The table lists the densities of states near the Fermi level of 14 crystals of two elements, calculated with WC in FLEUR MaX-R8.1. Before the present calculations, each structure was relaxed with PBE. The mean atomic mass is computed from the formula and is not an output of the calculations.

```
crystal     structure  DOS within 0.2 eV of the Fermi level (states/eV per atom)  mean atomic mass (u)
NbC       zinc blende                                                       0.50                  52.5
Al2Pd    antifluorite                                                       0.39                  53.5
TiCu          WC type                                                       1.19                  55.7
FeNi             C2/m                                                       0.88                  57.3
NbAl         I4_1/amd                                                       0.57                  59.9
YCu         CsCl type                                                       0.60                  76.2
V3Pt            Pm-3n                                                       1.38                  87.0
AlPt           P4/mmm                                                       0.35                 111.0
TiW              Imma                                                       1.19                 115.9
BaSn             Cmcm                                                       0.41                 128.0
GaBi        CsCl type                                                       0.56                 139.4
Ta2Co          I4/mcm                                                       0.88                 140.3
YPt2      cubic Laves                                                       0.58                 159.7
TaW         CsCl type                                                       0.72                 182.4
```

At 1.38 states/eV per atom, the density of states near the Fermi level of V3Pt is the highest in the set. The density of states near the Fermi level of AlPt, 0.35 states/eV per atom, is the lowest. No consistent trend links the mean atomic mass to the density of states near the Fermi level across these crystals. Of the crystals listed, 3 contain aluminium. Their mean density of states near the Fermi level is 0.44 states/eV per atom, while the others average 0.81 states/eV per atom.